Using GPAW at the r2SCAN level, I obtained the gap between filled and empty levels and maximum atomic spin moment of 15 point defects in crystals that contain sulfur, as listed below.

```
crystal  crystal structure                               defect  gap between filled and empty levels (eV)  max. spin moment of an atom (μB)
ReSeS                F-43m           Br-doped, cell of 24 atoms                                      0.00                              0.28
Li3SbS3                R-3           Si-doped, cell of 28 atoms                                      1.44                              0.27
CsLi3S2              P-3m1            P-doped, cell of 36 atoms                                      0.00                              0.29
CdS            zinc blende           Fe-doped, cell of 32 atoms                                      0.00                              3.34
TiSnS4                 I-4           In-doped, cell of 30 atoms                                      0.00                              0.10
HfS2                 I-42d                               25% Al                                      0.90                              0.26
AgGaS2               I-42d                             12.5% Pt                                      0.45                              0.53
Cr2CdS4             spinel                              6.25% P                                      0.00                              2.84
GeS2                  Fdd2           Br-doped, cell of 36 atoms                                      0.90                              0.17
BiSbS3                   –  Sb vacancy, sheet, cell of 19 atoms                                      0.00                              0.14
MoSeS                    –                      8.33% Bi, sheet                                      0.33                              0.35
FeS2                  Pa-3         Fe vacancy, cell of 23 atoms                                      0.00                              0.34
BeS            zinc blende         Be vacancy, cell of 53 atoms                                      0.00                              0.22
Ga6Se5S                  –    As-doped, sheet, cell of 36 atoms                                      0.40                              0.20
Li2S          antifluorite           Cd-doped, cell of 48 atoms                                      0.51                              0.17
```

In this table Fe-doped CdS has the largest maximum atomic spin moment, 3.34 μB, and In-doped TiSnS4 the smallest, 0.10 μB. I looked for a connection between the gap between filled and empty levels and the maximum atomic spin moment but see none that is clear.